Band gaps in a set of crystals that contain bromine

In the following table I have gathered the band gaps of 6 crystals that contain bromine, which were obtained from r2SCAN+D3(BJ) calculations carried out in GPAW 26.7.0. The crystal structures used here had already been relaxed with PBE+D3(BJ) before these calculations were carried out. While the other values come from the calculations, the mean atomic mass is fixed by the formula of each crystal.

```
crystal	structure	mean atomic mass (u)	band gap (eV)
Zn2BiBr	R3m	104.91	0.000
Au2BrCl	I-4m2	127.32	1.955
AuBr	I4_1/amd	138.44	2.107
LiCuBr2	P-4m2	57.57	2.245
BiSbBr6	C2	101.27	2.568
BeBrCl	Ima2	41.46	6.404
```

Of all the crystals in the table, BeBrCl has the largest band gap at 6.404 eV, while Zn2BiBr has the smallest band gap at 0.000 eV. The band gap and the mean atomic mass appear to be inversely linked, since a larger band gap generally comes with a lower mean atomic mass in this set. AuBr does not follow this trend, however: its band gap is larger than that of Zn2BiBr (2.107 eV against 0.000 eV), yet its mean atomic mass, 138.44 u, is higher than the 104.91 u of Zn2BiBr.